The table below lists outward shift of the neighbours and density of states near the Fermi level for 10 platinum vacancies, all calculated with PBEsol in VASP 6.6.1.

```
crystal     crystal structure                                      defect  mean outward shift of neighbours (Å)  DOS within 0.4 eV of the Fermi level (states/eV per atom)
PtRu                  WC type                Pt vacancy, cell of 35 atoms                                 -0.07                                                       1.35
PtIr7                    Cmmm                Pt vacancy, cell of 31 atoms                                 -0.05                                                       1.01
Cu2Pt                  I4/mmm                Pt vacancy, cell of 26 atoms                                 -0.07                                                       0.49
LaInPt4                 F-43m                Pt vacancy, cell of 23 atoms                                 -0.02                                                       0.45
FePtSi4                  R-3m                Pt vacancy, cell of 23 atoms                                 -0.04                                                       0.44
PdPtTe2Se2               P3m1                Pt vacancy, cell of 23 atoms                                  0.10                                                       0.42
PtSn                NiAs type                Pt vacancy, cell of 31 atoms                                 -0.06                                                       0.38
PtSe2               CdI2 type                Pt vacancy, cell of 26 atoms                                  0.12                                                       0.29
Al6Pt3Ir                 P3m1  Pt vacancy (site 1 of 3), cell of 29 atoms                                 -0.01                                                       0.27
Al2CuPt                P4/mmm                Pt vacancy, cell of 31 atoms                                 -0.02                                                       0.26
```

In most cases, a crystal whose outward shift of the neighbours is larger has a lower density of states near the Fermi level. Compared with the Pt vacancy in PtSn, the Pt vacancy in LaInPt4 has a larger outward shift of the neighbours, -0.02 Å against -0.06 Å. Even so, its density of states near the Fermi level of 0.45 states/eV per atom is higher than that of the Pt vacancy in PtSn, 0.38 states/eV per atom. Likewise, the Pt vacancy in PdPtTe2Se2 has a larger outward shift of the neighbours than the Pt vacancy in Al2CuPt (0.10 Å compared with -0.02 Å), while its density of states near the Fermi level is higher, at 0.42 states/eV per atom against 0.26 states/eV per atom. In this set the density of states near the Fermi level is highest for the Pt vacancy in PtRu (1.35 states/eV per atom) and lowest for the Pt vacancy in Al2CuPt (0.26 states/eV per atom).